Crystals of three elements and their calculated volume per atom and density

In the table below are the volume per atom and density of 17 crystals of three elements. These values were not taken from elsewhere but calculated by us with PBE in VASP. Unlike the other columns, the mean atomic mass was not calculated but taken from the formula of each crystal.

\begin{tabular}{lrrr}
\hline
crystal & volume per atom (Å³) & density (g/cm³) & mean atomic mass (u) \\
\hline
PrYSe3 (cubic perovskite) & 31.5 & 4.9 & 93 \\
AlB3P4 (Amm2) & 14.0 & 2.7 & 23 \\
VAl2N3 (P-3m1) & 8.5 & 4.8 & 24 \\
Sn2H3Br (I-4m2) & 17.2 & 5.2 & 53 \\
HfTi2Ge3 (P4/mmm) & 23.9 & 5.7 & 82 \\
Ga3As4Se (P3m1) & 25.6 & 4.8 & 73 \\
ZnSn2N2 (P-3m1) & 16.4 & 6.7 & 66 \\
K2MnRu2 (Ibam) & 23.8 & 4.7 & 67 \\
Nb2SnTe3 (Cmmm) & 25.7 & 7.4 & 115 \\
ZrAl3N4 (Pm-3m) & 9.9 & 4.8 & 29 \\
TaRuGe3 (P6/mmm) & 23.9 & 7.0 & 100 \\
VAl3N4 (Cmmm) & 8.7 & 4.5 & 23 \\
AgRuS2 (P-4m2) & 20.8 & 5.4 & 68 \\
NbPdSe4 (P4/mmm) & 23.0 & 6.2 & 86 \\
Bi3Te2S (P31m) & 30.2 & 8.4 & 152 \\
Al2InSb3 (I-4m2) & 32.1 & 4.6 & 89 \\
CsZn4Mo (P4/mmm) & 27.5 & 4.9 & 82 \\
\hline
\end{tabular}

Among these crystals, Bi3Te2S has the highest density, at 8.4 g/cm³, while AlB3P4 has the lowest, at 2.7 g/cm³. On the whole, crystals with a higher mean atomic mass also tend to have a higher density, although the trend is not without exceptions. This tendency does not hold everywhere. Al2InSb3 has a higher mean atomic mass than Sn2H3Br (89 u against 53 u), yet its density of 4.6 g/cm³ is lower than the 5.2 g/cm³ of Sn2H3Br. In spite of its heavier atoms, Al2InSb3 is less dense than Sn2H3Br, and this is explained by the larger volume per atom of Al2InSb3: 32.1 Å³, while that of Sn2H3Br is 17.2 Å³. Because density equals mean atomic mass over volume per atom, this is sufficient to reverse the order set by the masses. On average, the density is 4.3 g/cm³ among the 5 crystals that contain aluminium, compared with 5.9 g/cm³ among the rest of the table.